### Shear modulus and elastic constant C44 of crystals that contain sodium

For 14 crystals that contain sodium I computed the shear modulus and elastic constant C44 with PBEsol in VASP 6.6.1, and the results are collected in the table below.

```
crystal             shear modulus (GPa)  C44 (GPa)
Na3AsS4 (P-43m)                    3.04       1.30
Na3CaBiSe4 (P-43m)                 6.23       4.64
Na3PSe4 (I-43m)                    7.53       5.21
NaGaTe2 (I4/mcm)                  10.63      11.41
Na3CaYS4 (P-43m)                  11.74      11.55
NaIn3 (Cu3Au type)                13.97      15.76
NaLaTe2 (R-3m)                    16.12      16.11
BaNa2BrN (P4/mmm)                 21.07      17.31
NaMgAs (P4/nmm)                   21.20      16.00
NaAsSe2 (R3m)                     23.00      16.00
NaLi2Sb (Heusler)                 24.88      33.10
NaFeAs (P4/nmm)                   34.75      28.28
NaIrS2 (P-3m1)                    40.33      26.99
NaYO2 (R-3m)                      56.19      35.54
```

NaYO2 has the highest shear modulus in the table at 56.19 GPa, while Na3AsS4 has the lowest at 3.04 GPa. As a rough rule in this table, the shear modulus is higher for crystals whose elastic constant C44 is higher, although not every pair follows it. One pair that goes against the trend is BaNa2BrN and NaAsSe2. The elastic constant C44 is 17.31 GPa for BaNa2BrN and 16.00 GPa for NaAsSe2, while the shear modulus is 21.07 GPa and 23.00 GPa, so the shear modulus of BaNa2BrN is lower despite its higher elastic constant C44.